**Point defects in crystals that contain tantalum: maximum shift of a host atom and density of states near the Fermi level**

r2SCAN calculations in the unnamed plane-wave code supplied the maximum shift of a host atom and density of states near the Fermi level of the 12 point defects in crystals that contain tantalum in the following table.

| crystal | crystal structure | defect | max. shift of a host atom (Å) | DOS within 0.4 eV of the Fermi level (states/eV per atom) |
|---|---|---|---|---|
| Zr2Ta5C7 | C2/m | Zr vacancy, cell of 27 atoms | 0.2 | 0.223 |
| TiTaSi4 | Amm2 | Si vacancy (site 3 of 4), cell of 29 atoms | 0.1 | 0.285 |
| Ti3Ta3Cu2Ru4 | P-3m1 | Ti vacancy (8-fold site), cell of 35 atoms | 0.1 | 0.485 |
| ZrTa4C5 | C2/m | C vacancy (next to 5 Ta and 1 Zr), cell of 29 atoms | 0.1 | 0.296 |
| TaNbP2 | Cm | Ta interstitial, cell of 37 atoms | 1.6 | 0.314 |
| Ta6Nb | R-3 | Nb-on-Ta antisite, cell of 35 atoms | 0.0 | 1.297 |
| Ta2Mo2AsP3 | Cm | Mo vacancy (site 1 of 2), cell of 23 atoms | 0.1 | 0.323 |
| TaAsP | C2/m | As-on-Ta antisite, cell of 36 atoms | 0.2 | 0.222 |
| Ta3WMo2 | Amm2 | Ta-on-Mo antisite (8-fold site), cell of 24 atoms | 0.0 | 0.709 |
| TaMoN2 | P-3m1 | Mo-on-Ta antisite (site 1 of 2), cell of 32 atoms | 0.1 | 0.350 |
| TaNb3C3 | R3m | C vacancy (site 1 of 3), +1.5% biaxial strain in the (0001) plane, cell of 27 atoms | 0.1 | 0.434 |
| TaWN2 | Pmm2 | W-on-Ta antisite, cell of 32 atoms | 0.0 | 0.390 |

Sorting the table by maximum shift of a host atom shows the density of states near the Fermi level decreasing for the most part. An exception is the Ti vacancy in Ti3Ta3Cu2Ru4: its maximum shift of a host atom is larger than that of the W-on-Ta antisite in TaWN2 (0.1 Å against 0.0 Å), yet its density of states near the Fermi level is higher (0.485 states/eV per atom against 0.390 states/eV per atom). The same holds for the Ta interstitial in TaNbP2 relative to the Si vacancy in TiTaSi4. Its maximum shift of a host atom is larger (1.6 Å against 0.1 Å), while its density of states near the Fermi level is higher (0.314 states/eV per atom against 0.285 states/eV per atom). Averaged over the 3 crystals that contain niobium, the density of states near the Fermi level is 0.682 states/eV per atom, against 0.365 states/eV per atom for the others.